Computed outward shift of the neighbours and maximum shift of a host atom for a set of yttrium vacancies

We calculate the outward shift of the neighbours and maximum shift of a host atom of 11 yttrium vacancies with r2SCAN, using VASP 6.6.1, and collect the results in the table below.

```
crystal	crystal structure	defect	mean outward shift of neighbours (Å)	max. shift of a host atom (Å)
YMg	P-6m2	Y vacancy (next to 3 Mg and 9 Y), cell of 23 atoms	-0.016	1.04
YBe2BrN2	P-6m2	Y vacancy, cell of 23 atoms	0.055	0.32
YCu5	P6/mmm	Y vacancy, cell of 35 atoms	-0.036	0.22
YHg	CsCl type	Y vacancy, cell of 31 atoms	0.063	0.18
YScAlN3	Cm	Y vacancy (site 2 of 2), cell of 23 atoms	0.069	0.18
YAg	CsCl type	Y vacancy, cell of 31 atoms	0.147	0.17
YScAl2N4	P2/m	Y vacancy, cell of 31 atoms	0.035	0.15
YPtBi	half-Heusler	Y vacancy, cell of 23 atoms	0.073	0.10
YMg2	P6_3/mmc	Y vacancy, cell of 35 atoms	0.018	0.10
YB2	P6/mmm	Y vacancy, cell of 23 atoms	0.001	0.04
YGa2	P6/mmm	Y vacancy, cell of 23 atoms	0.003	0.03
```

The maximum shift of a host atom ranges from 0.03 Å for the Y vacancy in YGa2 up to 1.04 Å for the Y vacancy in YMg. This set of crystals shows no clear link between outward shift of the neighbours and maximum shift of a host atom.